The following table gives calculated values of formation energy, bulk modulus and Young's modulus for 18 crystals of space group Pm that contain sulfur. All calculations used PET-OMat-S and were run in UPET 0.3.1.

<table>
<tr><th>crystal</th><th>formation energy (eV/atom)</th><th>bulk modulus (GPa)</th><th>Young's modulus (GPa)</th></tr>
<tr><td>Nb2AlCoS2</td><td>-0.6065</td><td>143.9</td><td>179.2</td></tr>
<tr><td>Nb2FeCoS2</td><td>-0.3820</td><td>136.1</td><td>96.2</td></tr>
<tr><td>Nb2GaCoS2</td><td>-0.5779</td><td>135.9</td><td>157.4</td></tr>
<tr><td>Nb2InCoS2</td><td>-0.4383</td><td>134.1</td><td>146.2</td></tr>
<tr><td>Co2Sb2PS</td><td>-0.3090</td><td>119.4</td><td>171.4</td></tr>
<tr><td>MnCoTe2S2</td><td>-0.2912</td><td>114.8</td><td>156.7</td></tr>
<tr><td>ScNi6C2S2</td><td>-0.1910</td><td>78.1</td><td>93.0</td></tr>
<tr><td>ZnCd2HgS4</td><td>-0.5396</td><td>54.8</td><td>54.2</td></tr>
<tr><td>Mn3ZnSe3S</td><td>-0.4980</td><td>52.1</td><td>44.1</td></tr>
<tr><td>Zn3Cd3Te2Se2S2</td><td>-0.5879</td><td>47.6</td><td>52.9</td></tr>
<tr><td>Mg2Zn2Te2SeS</td><td>-0.8148</td><td>44.5</td><td>48.9</td></tr>
<tr><td>Cd10Te3Se5S2</td><td>-0.5591</td><td>41.9</td><td>39.8</td></tr>
<tr><td>Hg2Pb2Se3S</td><td>-0.3250</td><td>37.1</td><td>33.2</td></tr>
<tr><td>AlGa2In3Te4S4</td><td>-0.3716</td><td>35.4</td><td>17.8</td></tr>
<tr><td>Pb8Te3SeS4</td><td>-0.4829</td><td>32.6</td><td>43.0</td></tr>
<tr><td>Al2GaInSe2S4</td><td>-0.7428</td><td>25.1</td><td>31.8</td></tr>
<tr><td>AlGaInTe2S2</td><td>-0.4027</td><td>22.6</td><td>23.8</td></tr>
<tr><td>GaCuTeS</td><td>-0.1873</td><td>21.4</td><td>19.3</td></tr>
</table>

In general, the higher the bulk modulus, the higher the Young's modulus, although the trend is not strict. Compare Nb2FeCoS2 and Co2Sb2PS: the bulk modulus is 136.1 GPa for Nb2FeCoS2 and 119.4 GPa for Co2Sb2PS, so Nb2FeCoS2 has the higher bulk modulus. Its Young's modulus, however, is lower: 96.2 GPa against 171.4 GPa. The 6 crystals that contain cobalt have a mean bulk modulus of 130.7 GPa. The others have a mean of 41.1 GPa. Consider Nb2AlCoS2 143.9 GPa, Nb2GaCoS2 135.9 GPa, Nb2InCoS2 134.1 GPa. Only one element is exchanged, each time for the next one down the group, and the bulk modulus falls every time.